Values: mean nearest-neighbour distance and surface energy of 8 films with (100) faces, obtained from PET-OMAD-S calculations run in UPET.

```
crystal          crystal structure    film  mean nearest-neighbour distance (Å)  surface energy (J/m²)
SiGeO4(100)                 Pmn2_1   5.6 Å                                1.715                  1.192
CoPdO2(100)                   R-3m   9.6 Å                                1.886                  1.334
Zr3Ta2C5(100)                 R-3m   5.6 Å                                2.077                  4.236
HfSnS4(100)                   P2_1   6.2 Å                                2.394                  0.246
TiSi(100)                     Pnma   6.5 Å                                2.442                  2.502
TiW3(100)                     C2/m  13.4 Å                                2.673                  3.164
Tl2SnPbTe4(100)               C2/m   7.4 Å                                3.024                  0.364
Ca3Hg2(100)                 P4/mbm  16.7 Å                                3.146                  0.655
```

Zr3Ta2C5(100) has the highest surface energy in the table, 4.236 J/m², and HfSnS4(100) the lowest, 0.246 J/m². Here mean nearest-neighbour distance and surface energy vary without a clear connection.